The table below lists the density, band gap and volume per atom of 8 crystals that contain selenium, calculated with r2SCAN+D3(BJ)-ATM+SOC in the unnamed plane-wave code. Unlike the other columns, the mean atomic mass follows from the formula alone and was not calculated.

\begin{tabular}{lrrrr}
\hline
crystal & mean atomic mass (u) & density (g/cm³) & band gap (eV) & volume per atom (Å³) \\
\hline
Zn3Be3TeSe5 (Cm) & 62.1 & 5.004 & 2.3 & 20.620 \\
Ga4Te2SeS (P3m1) & 80.6 & 4.979 & 0.4 & 26.897 \\
MoSe2 (P6\_3/mmc) & 84.6 & 6.770 & 1.0 & 20.759 \\
InSe (rock salt) & 96.9 & 6.494 & 0.0 & 24.776 \\
ZnBeSe2 (R3m) & 58.1 & 4.894 & 2.7 & 19.707 \\
InSe (P6\_3/mmc) & 96.9 & 5.393 & 0.9 & 29.837 \\
Zn3Be3Te4Se2 (P1) & 74.3 & 5.297 & 2.1 & 23.292 \\
ZnSe (zinc blende) & 72.2 & 5.336 & 1.8 & 22.460 \\
\hline
\end{tabular}

There is a tendency for the mean atomic mass to be lower where the band gap is larger. One case against the tendency: MoSe2, with a larger band gap than Ga4Te2SeS (1.0 eV against 0.4 eV), has a mean atomic mass of 84.6 u, which is higher than the 80.6 u of Ga4Te2SeS.

Taking only the 4 crystals that contain zinc, the mean band gap comes to 2.2 eV. The remaining crystals give 0.6 eV. For band gap, the extremes are ZnBeSe2 with 2.7 eV and InSe (rock salt) with 0.0 eV.